Films that contain tungsten: mean nearest-neighbour distance and surface energy

Listed here are 8 films that contain tungsten with their mean nearest-neighbour distance and surface energy, as calculated with PET-OMat-S in UPET.

```
crystal      crystal structure    film  mean nearest-neighbour distance (Å)  surface energy (J/m²)
TaW(100)                  Cmmm   6.4 Å                                 2.67                   3.31
WMo(100)                  Cmmm   7.8 Å                                 2.65                   3.59
MnWSi2(010)               Amm2   9.0 Å                                 2.40                   2.23
WGe2(001)               I4/mmm   8.2 Å                                 2.68                   1.32
RuW(11-20)                R-3m   8.3 Å                                 2.62                   2.66
WSiGe(010)                Pmmn   8.0 Å                                 2.59                   1.65
WSBr(001)                F-43m  15.1 Å                                 2.50                   0.20
W2Mo3(100)                C2/m   3.5 Å                                 2.49                   3.07
```

The surface energy ranges from 0.20 J/m² for WSBr(001) to 3.59 J/m² for WMo(100). In this table the mean nearest-neighbour distance and the surface energy show no clear relation.